Crystals that contain sulfur: formation energy and density

For 10 crystals that contain sulfur I have put together the formation energy and density below. None of these numbers are measured. They come from vdW-DF-cx calculations run in SIESTA 5.4.2. Only the mean atomic mass is not a calculated value here. It is taken from the formula of each crystal.

| crystal | structure | formation energy (eV/atom) | mean atomic mass (u) | density (g/cm³) |
|---|---|---|---|---|
| Hg6Se5S | P3m1 | -0.248 | 135.9 | 7.62 |
| Re3SnSe4S4 | Pmm2 | -0.260 | 93.5 | 7.57 |
| Ge2Sn2Se7S | Cm | -0.304 | 80.6 | 5.55 |
| Zn3Hg5Se7S | R3m | -0.365 | 111.5 | 6.82 |
| NbWTe3S | P3m1 | -0.381 | 115.3 | 8.04 |
| Mo3SnSe4S4 | Pmm2 | -0.587 | 70.9 | 5.67 |
| Ta2Se4S | Cm | -0.723 | 101.4 | 7.56 |
| MgCdSeS | P3m1 | -1.042 | 61.9 | 3.99 |
| Cs2Y2Hg2Se5S | Amm2 | -1.474 | 106.0 | 5.92 |
| BaS | rock salt | -2.421 | 84.7 | 4.35 |

The density ranges from 3.99 g/cm³ for MgCdSeS up to 8.04 g/cm³ for NbWTe3S. As a rough guide, the crystals whose density is higher are mostly also the ones whose mean atomic mass is higher. Compare Re3SnSe4S4 with Zn3Hg5Se7S: the density is 7.57 g/cm³ for Re3SnSe4S4 and 6.82 g/cm³ for Zn3Hg5Se7S, so Re3SnSe4S4 has the higher density. Even so, its mean atomic mass of 93.5 u is lower than the 111.5 u of Zn3Hg5Se7S. The reason Zn3Hg5Se7S ends up less dense than Re3SnSe4S4, despite heavier atoms, is the room each atom occupies. In Zn3Hg5Se7S it is 27.137 Å³ per atom, in Re3SnSe4S4 only 20.496 Å³. Density is simply mean atomic mass over volume per atom, and here the volume wins. With a density of 7.62 g/cm³, Hg6Se5S is very close to Re3SnSe4S4 at 7.57 g/cm³. Even so, the mean atomic mass of Hg6Se5S is 135.9 u, clearly apart from the 93.5 u of Re3SnSe4S4.